## Mean nearest-neighbour distance and band gap of crystals of space group R3m that contain selenium, calculated values

The following table gives the mean nearest-neighbour distance and band gap for 14 crystals of space group R3m that contain selenium. These values come from r2SCAN+rVV10 calculations carried out in VASP.

| crystal | mean nearest-neighbour distance (Å) | band gap (eV) |
|---|---|---|
| Zn4CdSe5 | 2.457 | 1.37 |
| Al2TeSe | 2.550 | 1.34 |
| WTeSe | 2.600 | 1.00 |
| MoSeS | 2.449 | 0.93 |
| MoTeSe | 2.602 | 0.82 |
| GaInSe3 | 2.499 | 0.73 |
| ScInTeSe2 | 2.759 | 0.58 |
| GaBiTeSe2 | 2.789 | 0.41 |
| BiSbSe3 | 2.862 | 0.36 |
| BiSbTe2Se | 3.019 | 0.34 |
| SnBiSbSe4 | 2.846 | 0.00 |
| Ge2Bi4Te5Se3 | 2.937 | 0.00 |
| Ge2SnSb2Se6 | 2.737 | 0.00 |
| SnTeSe | 2.917 | 0.00 |

The mean nearest-neighbour distance spans from 2.449 Å for MoSeS to 3.019 Å for BiSbTe2Se. Where the band gap is larger, the mean nearest-neighbour distance is usually smaller. Compared with Ge2SnSb2Se6, BiSbSe3 has a larger band gap (0.36 eV against 0.00 eV) but a larger mean nearest-neighbour distance (2.862 Å against 2.737 Å), contrary to the trend. Such calculations leave open whether each crystal can be prepared. Some of them exist only on paper.